## Distance to the site's neighbours, change in volume per atom and maximum gap near the Fermi level calculated for sulfur-doped crystals

The following table summarizes the distance to the site's neighbours, change in volume per atom and maximum gap near the Fermi level of 11 sulfur-doped crystals, as calculated with the unnamed plane-wave code at the PBE level.

| crystal | crystal structure | defect | mean distance to neighbours (Å) | change in volume (%) | max. gap near the Fermi level (eV) |
|---|---|---|---|---|---|
| TiO2 | P4_2/mnm | S-doped, cell of 24 atoms | 2.356 | 10.006 | 1.561 |
| Al2InN3 | Cmc2_1 | S-doped, cell of 36 atoms | 2.274 | 4.216 | 1.970 |
| Sc5In2N7 | C2/m | S-doped, cell of 28 atoms | 2.460 | 3.606 | 0.861 |
| Mg2ZnO3 | P-3m1 | S-doped, cell of 54 atoms | 2.327 | 3.159 | 2.476 |
| YSc5In2N8 | R3m | S-doped, cell of 48 atoms | 2.531 | 2.185 | 0.681 |
| SiO2 | P6_322 | S-doped, cell of 36 atoms | 2.106 | 1.902 | 4.197 |
| LaClO | P4/nmm | S-doped, cell of 48 atoms | 3.490 | 0.207 | 3.060 |
| GaAlAs2 | Pmn2_1 | S-doped, cell of 32 atoms | 2.492 | 0.096 | 0.817 |
| SrHBr | P4/nmm | S-doped, cell of 48 atoms | 3.084 | -0.407 | 3.167 |
| Cs2BrCl | R-3m | S-doped, cell of 28 atoms | 3.633 | -0.420 | 3.404 |
| BaIF | P4/nmm | S-doped, cell of 24 atoms | 3.968 | -2.091 | 3.387 |

- The largest change in volume per atom in the table is found for S-doped TiO2 (10.006 %), and the smallest for S-doped BaIF (-2.091 %).
- In most cases, the distance to the site's neighbours is smaller where the change in volume per atom is larger.
- A deviation is observed for S-doped TiO2 compared with S-doped SiO2. Its change in volume per atom is larger (10.006 % against 1.902 %), but its distance to the site's neighbours (2.356 Å) is larger than that of S-doped SiO2 (2.106 Å).